Films that contain oxygen and their minimum direct gap and electron affinity

The numbers below are calculated, not measured. They give minimum direct gap and electron affinity for 14 films that contain oxygen, from PBEsol+D3(BJ) runs in SIESTA 5.4.2. All crystal structures come from an earlier relaxation with PBE.

| crystal | crystal structure | film | minimum direct gap (eV) | electron affinity (eV) |
|---|---|---|---|---|
| Al2O3(0001) | R-3c | 8.8 Å | 4.84 | 1.84 |
| AlInCdO4(11-20) | R3m | 5.0 Å | 0.89 | 4.72 |
| MgZn2CdO4(11-20) | P3m1 | 6.7 Å | 1.53 | 4.34 |
| MgPbO2(100) | P4/nmm | 6.4 Å | 2.16 | 3.31 |
| LiAlO2(11-20) | R-3m | 8.5 Å | 3.57 | 2.37 |
| GeSnO4(100) | Pmn2_1 | 9.3 Å | 0.16 | 6.33 |
| MgBe3O4(010) | Cm | 4.3 Å | 3.87 | 2.05 |
| SiGeO4(001) | P2_1 | 21.4 Å | 2.53 | 5.41 |
| Mg2ZnO3(010) | Immm | 4.3 Å | 2.50 | 2.48 |
| Zn3GeO4(11-20) | R3m | 8.5 Å | 1.16 | 4.49 |
| GaInO3(100) | C2/m | 19.4 Å | 1.43 | 5.23 |
| LaSO(110) | Cmce | 8.1 Å | 2.03 | 1.62 |
| AlInHgO4(11-20) | R3m | 8.4 Å | 1.06 | 5.05 |
| MgZn3O4(11-20) | P3m1 | 8.2 Å | 1.79 | 4.06 |

Of all these crystals, GeSnO4(100) has the largest electron affinity and LaSO(110) the smallest. The values are 6.33 eV and 1.62 eV. Crystals with a larger minimum direct gap mostly have a smaller electron affinity. It's a tendency, not a rule. Compare SiGeO4(001) with MgZn2CdO4(11-20). SiGeO4(001) has a larger minimum direct gap (2.53 eV against 1.53 eV). Its electron affinity, though, is larger: 5.41 eV against 4.34 eV.